Table of density of states near the Fermi level and volume per atom, calculated with LDA in Quantum ESPRESSO 7.5, covering 15 crystals that contain hafnium. Mean atomic masses were taken from the formulae and are not outputs of the runs.

```
crystal,structure,mean atomic mass (u),DOS within 0.2 eV of the Fermi level (states/eV per atom),volume per atom (Å³)
HfTeS,P3m1,112.7,0.254,24.22
Hf4Ta3,Imm2,179.5,1.294,19.18
Hf3Pt,P6_3/mmc,182.6,0.989,18.58
Hf2Al3Au,R-3m,105.8,0.681,16.56
HfAl3,I4/mmm,64.9,0.311,16.51
HfAlPd2,Heusler,104.6,0.577,15.60
HfC,P6_3/mmc,95.3,0.092,14.22
HfB,rock salt,94.7,0.522,13.34
HfGaNi2,Heusler,91.4,0.685,13.09
ZrHfC2,P4/mmm,73.4,0.141,12.24
Hf4C3N,Pm-3m,95.5,0.180,11.77
Hf2TaC3,I4/mmm,95.7,0.219,11.53
ZrHfN2,R-3m,74.4,0.304,11.36
HfTi3N4,Cmmm,47.3,0.405,9.61
HfB2,P6/mmm,66.7,0.099,9.56
```

In crystals whose volume per atom is larger, the mean atomic mass is mostly higher. The trend fails for HfAl3 and Hf2TaC3. Although the volume per atom of HfAl3 is larger (16.51 Å³, against 11.53 Å³), its mean atomic mass is lower, at 64.9 u against 95.7 u.

Taking only the 3 crystals that contain nitrogen gives a mean volume per atom of 10.91 Å³. All other entries give 15.39 Å³. Range of volume per atom: from 9.56 Å³ for HfB2 up to 24.22 Å³ for HfTeS.